The table below lists the effective electron mass and mean nearest-neighbour distance of 6 crystals of space group P-62c, which I calculated with PBEsol in VASP.

```
crystal      electron mass (mₑ)  mean nearest-neighbour distance (Å)
BaAlGaH2O3                 1.15                               1.9023
BaAlGaBr2O3                0.33                               2.1839
Be3PbO4                    1.62                               1.7081
BaAlGaO3F2                 0.40                               1.9411
BaAlAsO3F2                 1.65                               1.9694
BaAlGaCl2O3                0.36                               2.1256
```

As a rule, though with some exceptions, I find a smaller mean nearest-neighbour distance for crystals whose effective electron mass is larger. This does not hold for BaAlAsO3F2 and BaAlGaH2O3. Although the effective electron mass of BaAlAsO3F2 is larger (1.65 mₑ compared with 1.15 mₑ), its mean nearest-neighbour distance of 1.9694 Å is larger than the 1.9023 Å of BaAlGaH2O3. Of the crystals in the table, BaAlGaBr2O3 has the largest mean nearest-neighbour distance (2.1839 Å) and Be3PbO4 the smallest (1.7081 Å).